Calculated values of band gaps are reported here for 10 crystals of space group P4/nmm. They were obtained with FLEUR at the PBEsol level. The crystal structures had previously been relaxed with rev-vdW-DF2. We note that the mean atomic mass follows from the composition and was not computed.

```
crystal  mean atomic mass (u)  band gap (eV)
MgSnO2                  43.75            1.8
MgPbO2                  65.88            1.7
PbO                    111.60            1.2
MgGeO2                  32.23            0.9
SnPbO2                  89.48            0.6
GeSnO2                  55.83            0.4
Pb2SeS                 131.36            0.3
SnS                     75.38            0.2
NiO                     37.35            0.0
CdO                     64.20            0.0
```

The band gap and the mean atomic mass do not appear to be correlated in any obvious way for these crystals.

With PBEsol, calculated band gaps typically fall below measured ones.